## Log entry, crystals of space group Pmm2 that contain selenium: formation energy and band gap

Below are calculated formation energy and band gap for 9 crystals of space group Pmm2 that contain selenium. The method throughout is r2SCAN, and the code is GPAW. No calculation is needed for the mean atomic mass: it follows from the chemical formula.

```
crystal       mean atomic mass (u)  formation energy (eV/atom)  band gap (eV)
Pb8Se5S3                     134.3                      -0.670           0.57
Ga2In2Te3Se                  103.9                      -0.332           0.00
Ta3NbSe10                    101.8                      -0.495           0.00
TlCuSeS                       94.7                      -0.320           0.00
Zn2Cd2Te2SeS                  90.2                      -0.663           1.00
InCuSeS                       72.3                      -0.603           0.22
GaCuSeS                       61.1                      -0.634           0.50
AlCuSeS                       50.4                      -0.852           1.52
Mg2Zn2SeS3                    44.3                      -1.273           2.80
```

Crystals with a higher formation energy tend to have a smaller band gap, though this is a tendency and not a strict rule. Take Zn2Cd2Te2SeS (formation energy -0.663 eV/atom, band gap 1.00 eV) and Pb8Se5S3 (formation energy -0.670 eV/atom, band gap 0.57 eV). The first has the higher formation energy, but its band gap is larger, which goes against the trend. No crystal in the table has a formation energy above that of TlCuSeS (-0.320 eV/atom) or below that of Mg2Zn2SeS3 (-1.273 eV/atom). Each step down the group in AlCuSeS -0.852 eV/atom, GaCuSeS -0.634 eV/atom, InCuSeS -0.603 eV/atom, TlCuSeS -0.320 eV/atom brings a higher value of the formation energy.